### Crystals of space group P4/mmm and their calculated longitudinal speed of sound and mean nearest-neighbour distance

Calculated longitudinal speed of sound and mean nearest-neighbour distance for 9 crystals of space group P4/mmm are given in the table. The calculations used PBE as implemented in VASP.

```
crystal    longitudinal speed of sound (km/s)  mean nearest-neighbour distance (Å)
Rb2Sn2O5                                4.730                                2.247
La2AlRuO6                               6.423                                2.079
TiTaAl5Co                               6.377                                2.687
KCuO                                    4.731                                2.161
HfWC2                                   6.335                                2.237
NaLaBiI                                 3.083                                3.291
BaCdO2                                  4.533                                2.620
La2ZnAu                                 3.146                                3.268
BaSrF4                                  4.613                                2.598
```

Crystals with a higher longitudinal speed of sound tend to have a smaller mean nearest-neighbour distance, although the trend is not strict. An exception is TiTaAl5Co: its longitudinal speed of sound (6.377 km/s) is higher than that of Rb2Sn2O5 (4.730 km/s), yet its mean nearest-neighbour distance (2.687 Å) is larger than that of Rb2Sn2O5 (2.247 Å).

Of the crystals listed, La2AlRuO6 has the highest longitudinal speed of sound, at 6.423 km/s, while NaLaBiI has the lowest, at 3.083 km/s. La2AlRuO6 and TiTaAl5Co are practically equal in longitudinal speed of sound (6.423 km/s, 6.377 km/s) yet differ clearly in mean nearest-neighbour distance (2.079 Å, 2.687 Å).